For 6 crystals of space group Imma I computed the effective electron mass, volume per atom, density and formation energy using PBEsol as implemented in VASP. The values are collected below.

```
crystal     electron mass (mₑ)  volume per atom (Å³)  density (g/cm³)  formation energy (eV/atom)
Rb4HCl3                    0.8                33.444            2.788                      -1.520
CsKPdCl4                   1.2                32.395            3.077                      -1.431
K2Li2SeS                   0.3                22.447            2.504                      -1.235
Li2HSeCl                   0.5                19.534            2.199                      -1.075
SiO2                       0.6                18.775            1.771                      -2.877
ScAlGaInN4                 0.2                10.361            6.260                      -0.797
```

On the whole, the volume per atom is larger where the effective electron mass is larger. SiO2 does not fit this: its effective electron mass is larger than that of K2Li2SeS (0.6 mₑ against 0.3 mₑ), yet its volume per atom is smaller (18.775 Å³ against 22.447 Å³).